Below are 6 crystals that contain gallium with their longitudinal speed of sound, Young's modulus and volume per atom. All values are calculated: LDA, run in CP2K.

| crystal | structure | longitudinal speed of sound (km/s) | Young's modulus (GPa) | volume per atom (Å³) |
|---|---|---|---|---|
| Al3GaSb4 | Pm | 4.60 | 80.92 | 28.22 |
| Al2GaInSb2As2 | Pm | 4.58 | 83.62 | 26.40 |
| GaCd2AgSe2S2 | Fmm2 | 4.09 | 52.24 | 23.93 |
| GaInSe2 | P4/mmm | 3.99 | 69.71 | 21.95 |
| Ga2AsP | P-4m2 | 5.54 | 126.46 | 20.92 |
| AlGaS3 | R3c | 6.69 | 123.87 | 17.15 |

A higher Young's modulus tends to go with a higher longitudinal speed of sound, though not in every case. One exception: Al2GaInSb2As2 has a higher Young's modulus than Al3GaSb4, 83.62 GPa against 80.92 GPa, but its longitudinal speed of sound is lower, 4.58 km/s against 4.60 km/s. Of all entries, Ga2AsP has the highest Young's modulus (126.46 GPa) and GaCd2AgSe2S2 the lowest (52.24 GPa).

I expect the LDA densities to be slightly high, since LDA usually gives volumes a bit smaller than measured.